## Computed values of formation energy and volume per atom for crystals that contain aluminium

The table below lists the formation energy and volume per atom of 7 crystals that contain aluminium, as calculated with r2SCAN+SOC in the unnamed plane-wave code. It should be kept in mind that the mean atomic mass depends only on the formula and is not a computed result.

```
crystal            formation energy (eV/atom)  mean atomic mass (u)  volume per atom (Å³)
Al3InSe4 (Pm-3m)                      -0.4129                 63.96                 21.62
HfZn3Al3 (R-3m)                       -0.1531                 65.08                 17.85
AlWMo2 (P4_2/mmc)                     -0.1913                100.68                 15.21
Al3Mo4 (P6/mmm)                       -0.1573                 66.39                 14.86
AlCd2Cu5 (I4/mmm)                     -0.0538                 71.19                 13.88
Al3Ga5N8 (P3m1)                       -1.0145                 33.85                 11.01
YAl2N3 (P2_1/m)                       -1.3977                 30.82                 10.79
```

The mean atomic mass and the formation energy are seen to rise together in most cases, so that crystals with a higher mean atomic mass tend to show a higher formation energy. Exceptions do occur. For AlWMo2, a mean atomic mass of 100.68 u is found together with a formation energy of -0.1913 eV/atom, and for HfZn3Al3, a mean atomic mass of 65.08 u together with a formation energy of -0.1531 eV/atom. Thus AlWMo2 has the higher mean atomic mass, but its formation energy is lower. Of the crystals listed, AlCd2Cu5 has the highest formation energy (-0.0538 eV/atom), while YAl2N3 has the lowest formation energy (-1.3977 eV/atom).